Band gaps of crystals that contain oxygen

The table lists the band gaps of 12 crystals that contain oxygen, calculated with mBJ in VASP. The structures used here are those relaxed with PBEsol. The mean atomic mass comes from the formula alone, not from the calculations.

\begin{tabular}{lrr}
\hline
crystal & mean atomic mass (u) & band gap (eV) \\
\hline
Ni3TeO6 (R3) & 40 & 1.895 \\
ZnO (P4\_2/mnm) & 41 & 2.523 \\
CsK3Ag4O4 (Imm2) & 62 & 2.608 \\
SrTiO3 (R3m) & 37 & 2.918 \\
Ba2SrZrTi2O9 (P-3m1) & 46 & 3.096 \\
Sr2HfSnO6 (P4/mmm) & 57 & 4.358 \\
SnO2 (I-42d) & 50 & 4.493 \\
ScTaO4 (Cmc2\_1) & 48 & 4.680 \\
ZrHfO4 (R-3m) & 56 & 4.746 \\
ScGaSi2O7 (C2) & 26 & 6.071 \\
CsNaSeO4 (P-3m1) & 43 & 6.313 \\
AlAsO4 (P3\_221) & 28 & 6.457 \\
\hline
\end{tabular}

For these crystals, the mean atomic mass gives no clear indication of the band gap. The largest band gap belongs to AlAsO4 (6.457 eV), the smallest band gap to Ni3TeO6 (1.895 eV).